## Calculated extinction coefficient at 193 nm, refractive index at 589 nm and refractive index at 193 nm for crystals that contain selenium

The table lists the extinction coefficient at 193 nm, refractive index at 589 nm and refractive index at 193 nm of 14 crystals that contain selenium, calculated with PBEsol in GPAW 26.7.0. Mean atomic masses come from the chemical formulas, not from the calculations.

```
crystal        structure  mean atomic mass (u)  extinction coefficient at 193 nm  refractive index at 589 nm  refractive index at 193 nm
ZnCdW2Se8             P2                 98.10                              1.83                        2.44                        1.92
ZnWSe4              Pnc2                 94.18                              1.81                        2.45                        1.93
CdWSe4              Pnc2                102.02                              1.76                        2.47                        1.79
Ag4TeSe5            I4/m                 95.39                              1.60                        2.52                        1.10
Cu2HgSnSe4         I-42m                 95.28                              1.96                        2.92                        1.85
AlCuSe2              R3m                 62.12                              2.27                        3.07                        1.93
Zn2Cu4GeSnSe8       Amm2                 75.50                              2.14                        3.12                        1.97
Zn2Cu4SiGeSe8       Amm2                 69.84                              2.25                        3.14                        2.06
CaWSe4            I4_1/a                 89.97                              1.34                        3.17                        1.63
AlGa3Te2Se2S2         P1                 71.34                              2.08                        3.39                        1.86
Ga2TeSeS              Cc                 75.62                              2.05                        3.46                        1.80
Cu2SiSe3              Cc                 65.35                              2.12                        3.53                        2.09
PbSe2               Pbcn                121.71                              1.69                        3.61                        0.83
ZrZnCuAgSe4          I-4                 80.49                              1.49                        4.04                        1.91
```

Looking across the table, refractive index at 193 nm and extinction coefficient at 193 nm mostly move together, a higher refractive index at 193 nm usually meaning a higher extinction coefficient at 193 nm. Compare ZnWSe4 and AlGa3Te2Se2S2: ZnWSe4 has the higher refractive index at 193 nm, 1.93 against 1.86, yet its extinction coefficient at 193 nm of 1.81 is lower than the 2.08 found for AlGa3Te2Se2S2. Cu2SiSe3 is another exception: its refractive index at 193 nm of 2.09 is higher than the 1.93 of AlCuSe2, yet its extinction coefficient at 193 nm of 2.12 is lower than the 2.27 of AlCuSe2. The highest refractive index at 193 nm in the table belongs to Cu2SiSe3 (2.09), the lowest to PbSe2 (0.83).